The band gaps of crystals that contain antimony

We calculated the band gaps of 12 crystals that contain antimony with HSE12, using VASP, and collect the results here. All calculations start from structures relaxed with r2SCAN. Note that the mean atomic mass comes from the formula alone, not from the calculations.

```
crystal,structure,mean atomic mass (u),band gap (eV)
GaSbO4,C2/m,42.58,3.75
Ga4In2Sb3As3,P3m1,91.55,0.38
SiSnPb2Sb4,I-4,131.03,0.00
B3Sb2As,P3m1,58.48,1.50
YSb,rock salt,105.33,0.00
CsMgSb,P4/nmm,92.99,1.53
RbMgSb,P4/nmm,77.18,1.83
Ga2In5Sb7,R3m,111.85,0.35
KMgSb,P4/nmm,61.72,2.08
NaLi2Sb,Heusler,39.66,1.41
NaMgSb,P4/nmm,56.35,1.79
Al2Ga4Sb3As3,P3m1,76.91,0.77
```

Along NaMgSb 1.79 eV, KMgSb 2.08 eV, RbMgSb 1.83 eV, CsMgSb 1.53 eV, where one element moves down its group, the band gap shows no steady trend. Crystals with a larger band gap mostly have a lower mean atomic mass, though the trend is not strict. Compare RbMgSb and NaLi2Sb. The band gap is larger for RbMgSb (1.83 eV against 1.41 eV), but the mean atomic mass of RbMgSb is higher (77.18 u against 39.66 u), contrary to the trend.